**Table of formation energy, Young's modulus and mean nearest-neighbour distance for crystals that contain boron**

With PET-MAD-S 1.6 in UPET, the formation energy, Young's modulus and mean nearest-neighbour distance were calculated for 12 crystals that contain boron, and the table collects the results.

| crystal | structure | formation energy (eV/atom) | Young's modulus (GPa) | mean nearest-neighbour distance (Å) |
|---|---|---|---|---|
| LiBC5 | Amm2 | −0.2161 | 230 | 1.5663 |
| GaB2P3 | I-4m2 | −0.3268 | 249 | 2.0552 |
| CdGeB4 | Pmmm | 0.5517 | 122 | 2.0640 |
| ZnPdIr2B2 | Cc | −0.3720 | 190 | 2.1711 |
| YB2 | P6/mmm | −0.6552 | 296 | 2.1802 |
| In2B2AsP3 | Pmm2 | −0.0105 | 131 | 2.1827 |
| Al3B2As2P3 | R3m | −0.3082 | 156 | 2.1830 |
| AlIn2B3As6 | Cm | −0.0224 | 127 | 2.2025 |
| Al3B2As3P2 | Imm2 | −0.2510 | 152 | 2.2310 |
| Al3B3Sb5P | P3m1 | 0.0955 | 112 | 2.3225 |
| Ga2BSb3 | P3m1 | 0.0828 | 94 | 2.4635 |
| LaAg3B2 | P6/mmm | 0.4011 | 110 | 2.4910 |

No crystal in the table exceeds the Young's modulus of YB2 (296 GPa), and none falls below that of Ga2BSb3 (94 GPa). Where the Young's modulus is higher, the formation energy is mostly lower. The tendency does not hold for CdGeB4 and Ga2BSb3: the Young's modulus of CdGeB4 is higher (122 GPa against 94 GPa), but its formation energy, 0.5517 eV/atom, is higher than that of Ga2BSb3, 0.0828 eV/atom. Whether every one of these crystals can be made is not settled by such calculations. Some exist only on paper.